## Comparison of point defects in crystals that contain niobium by substitution energy and density of states near the Fermi level

Listed are 11 point defects in crystals that contain niobium together with their substitution energy and density of states near the Fermi level. The numbers come from calculations with rev-vdW-DF2, run in Quantum ESPRESSO 7.5.

```
crystal     crystal structure                      defect  substitution energy (eV)  DOS within 0.4 eV of the Fermi level (states/eV per atom)
NbW2MoS8                 Pmm2  Bi-doped, cell of 24 atoms                       5.6                                                      0.422
NbMoSe3S                 P3m1  In-doped, cell of 36 atoms                       3.8                                                      0.561
NbWTe2Se2                P3m1  In-doped, cell of 24 atoms                       2.5                                                      0.691
YNbSe4                   P2/m   W-doped, cell of 24 atoms                       1.9                                                      0.315
NbWSe2S2                P-6m2   P-doped, cell of 24 atoms                       1.7                                                      0.494
NbWTe2S2                P-6m2  Re-doped, cell of 24 atoms                       1.6                                                      0.635
NbRhTe2Se2                 Pm  Sb-doped, cell of 24 atoms                       1.2                                                      0.307
NbW3SeS7                 P3m1  Bi-doped, cell of 48 atoms                       1.1                                                      0.155
NbW2SnS8                P-6m2  Se-doped, cell of 36 atoms                       0.5                                                      0.258
NbWMo2S8                 Pmm2  Br-doped, cell of 24 atoms                      -0.1                                                      0.198
NbMoSe4                 P-6m2  Cl-doped, cell of 24 atoms                      -1.2                                                      0.297
```

- Looking down the table, you will see that a higher density of states near the Fermi level mostly comes with a higher substitution energy, although not in every case.
- Bi-doped NbW2MoS8 runs against this trend. Its substitution energy is higher than that of Re-doped NbWTe2S2 (5.6 eV against 1.6 eV), yet its density of states near the Fermi level is lower (0.422 states/eV per atom against 0.635 states/eV per atom).
- The density of states near the Fermi level spans a range from 0.155 states/eV per atom for Bi-doped NbW3SeS7 up to 0.691 states/eV per atom for In-doped NbWTe2Se2, which mark the lowest and highest values in the set.

For the defect energies, the defects are neutral and the reference for exchanged atoms is the pure elements.